Below are the volume per atom and density for 7 crystals of space group R3m. I obtained every value from PBE calculations run in VASP 6.6.1.

\begin{tabular}{lrr}
\hline
crystal & volume per atom (Å³) & density (g/cm³) \\
\hline
InCuSeS & 23.50 & 5.11 \\
Hf2Ti2TaN5 & 10.68 & 10.94 \\
In5Sb4As & 35.10 & 5.37 \\
GaInO3 & 12.45 & 6.20 \\
KNaPd4O6 & 16.35 & 4.94 \\
Al2CoCu & 13.45 & 5.44 \\
ZnS & 20.19 & 4.01 \\
\hline
\end{tabular}

Broadly, a crystal with a higher density has a smaller volume per atom in these results. The trend fails for In5Sb4As and KNaPd4O6. In5Sb4As leads in density, 5.37 g/cm³ to 4.94 g/cm³, and yet its volume per atom of 35.10 Å³ is larger than the 16.35 Å³ of KNaPd4O6.

The mean atomic mass explains why In5Sb4As is denser than KNaPd4O6 even with a larger volume per atom. For In5Sb4As it is 113.6 u, for KNaPd4O6 only 48.6 u. Density is this mass divided by the volume per atom, so the heavier atoms of In5Sb4As decide the comparison. Among the crystals that contain indium, 3 in all, the volume per atom averages 23.68 Å³, against 15.17 Å³ for the others. Although In5Sb4As (5.37 g/cm³) and Al2CoCu (5.44 g/cm³) are nearly equal in density, they differ clearly in volume per atom, with 35.10 Å³ and 13.45 Å³ respectively. Of the crystals in the table, In5Sb4As has the largest volume per atom (35.10 Å³) and Hf2Ti2TaN5 the smallest volume per atom (10.68 Å³).